# Shear modulus, Debye temperature and longitudinal speed of sound across crystals of space group Cmmm that contain nitrogen

This table covers 15 crystals of space group Cmmm that contain nitrogen and gives shear modulus, Debye temperature and longitudinal speed of sound for each. The values come from PET-OMat-S calculations run in UPET 0.3.1.

```
crystal	shear modulus (GPa)	elastic Debye temperature (K)	longitudinal speed of sound (km/s)
HfTi2CrN4	141.38	649	7.521
Hf3CN2	163.54	505	5.929
YSc8AlN10	144.88	833	9.344
Hf2TiVN4	132.88	550	6.514
V8N5	115.28	673	8.265
Ti8CN3	120.68	712	8.609
Zr3MoN4	112.88	566	7.279
Ti3MoN4	128.39	703	8.526
ZrHfTi2N2	87.60	464	6.267
ZrHf3N4	134.61	487	5.973
ZrHfTi2N4	137.64	619	7.441
Hf4TiCrN6	142.08	528	6.215
Hf3MoN4	116.91	452	5.822
ZrV3N4	138.81	722	8.361
Sc2AlInN4	131.74	731	8.300
```

The longitudinal speed of sound of YSc8AlN10 is the highest here, at 9.344 km/s. That of Hf3MoN4 is the lowest, at 5.822 km/s. Sort the rows by longitudinal speed of sound, and the Debye temperature mostly rises along with it. One exception is Ti8CN3. Its longitudinal speed of sound is higher than that of Sc2AlInN4, 8.609 km/s against 8.300 km/s. Yet its Debye temperature is lower, 712 K against 731 K. Averaged over the 8 crystals that contain hafnium, the longitudinal speed of sound is 6.460 km/s. Over all other crystals it is 8.383 km/s. Replacing one element by the next in its group gives Ti3MoN4 8.526 km/s, Zr3MoN4 7.279 km/s, Hf3MoN4 5.822 km/s. The longitudinal speed of sound decreases each time.